Calculated basal-plane product of resistivity and mean free path, formation energy and Drude plasma energy of crystals of space group I4_1md

For this exercise, 10 crystals of space group I4_1md were calculated with PBEsol in the unnamed plane-wave code, and the table gives their basal-plane product of resistivity and mean free path, formation energy and Drude plasma energy.

| crystal | basal-plane product of resistivity and mean free path (×10⁻¹⁶ Ω m²) | formation energy (eV/atom) | Drude plasma energy (eV) |
|---|---|---|---|
| ZrMoC | 15.44 | -0.3481 | 2.751 |
| VMoN | 15.66 | -0.7284 | 3.541 |
| LiAlGe | 13.78 | -0.0254 | 4.661 |
| WMoC | 11.21 | -0.0970 | 4.839 |
| TiSiN | 9.48 | -0.6482 | 3.660 |
| TiMoSi | 17.38 | 0.1358 | 2.759 |
| TiMoC | 12.24 | -0.4516 | 3.024 |
| TiWN | 12.21 | -0.8927 | 3.582 |
| WMoN | 7.97 | -0.3225 | 5.277 |
| BaAlGe | 19.45 | -0.4446 | 3.143 |

For this set, the formation energy and the basal-plane product of resistivity and mean free path appear to be unrelated.